Calculations with SevenNet-0 in SevenNet 0.13.0 supplied the formation energy and mean nearest-neighbour distance shown here for 10 crystals of space group P3m1.

| crystal | formation energy (eV/atom) | mean nearest-neighbour distance (Å) |
|---|---|---|
| ZrHfTiO6 | -3.2163 | 2.124 |
| MgCdSe2 | -0.9379 | 2.627 |
| BaSiCO | -0.8712 | 1.977 |
| Zn2BeSe2S | -0.7114 | 2.340 |
| Al3Sb2P | -0.2702 | 2.526 |
| Ga3Sb2P | -0.1781 | 2.526 |
| In3Sb2P | -0.1098 | 2.718 |
| InPN2 | 0.0944 | 1.801 |
| CuAgSn2 | 0.1649 | 2.801 |
| GeC | 0.4071 | 1.991 |

- Comparing formation energy with mean nearest-neighbour distance across the entries reveals no clear pattern.
- Along the series Al3Sb2P -0.2702 eV/atom, Ga3Sb2P -0.1781 eV/atom, In3Sb2P -0.1098 eV/atom, only one element changes, moving down its group, and the formation energy rises at each step.
- GeC has the highest formation energy in the table, at 0.4071 eV/atom, and ZrHfTiO6 the lowest, at -3.2163 eV/atom.